## Results for crystals that contain sulfur: Debye temperature and Young's modulus

This memo covers 11 crystals that contain sulfur. For each one the table gives Debye temperature and Young's modulus, as calculated with MACE-MPA-0 in MACE 0.3.16.

```
crystal      structure  elastic Debye temperature (K)  Young's modulus (GPa)
Sc3InFe2S8        R-3m                         310.40                     62
LiCr4AlS8        F-43m                         405.50                     88
Sc2CuAgS4          I-4                         202.45                     29
Zn3Cd3SeS5        P3m1                         243.76                     53
Pt4Se3S5            Cm                         208.25                     60
LiInS           P4/mmm                         185.93                     25
SnS2             Fd-3m                         286.02                     65
Mg3Sn3Se2S4       P2/m                         258.20                     54
Mg5SeS4             Cm                         331.35                     50
La4TeS3O4           Cm                         295.18                     89
MgZn4S5            I-4                         335.75                     72
```

Sorting by Young's modulus mostly sorts by Debye temperature as well: crystals with a higher Young's modulus generally show a higher Debye temperature. Pt4Se3S5 goes against this: its Young's modulus is higher than that of Mg5SeS4 (60 GPa against 50 GPa), yet its Debye temperature is lower (208.25 K against 331.35 K). A further case is La4TeS3O4. With 89 GPa, it has the higher Young's modulus compared with 72 GPa for MgZn4S5, yet its Debye temperature of 295.18 K is lower than the 335.75 K found for MgZn4S5. Look at LiCr4AlS8 and La4TeS3O4: with Young's modulus at 88 GPa and 89 GPa they are close, yet the Debye temperature is 405.50 K for one and 295.18 K for the other. The Young's modulus is highest for La4TeS3O4, at 89 GPa, and lowest for LiInS, at 25 GPa.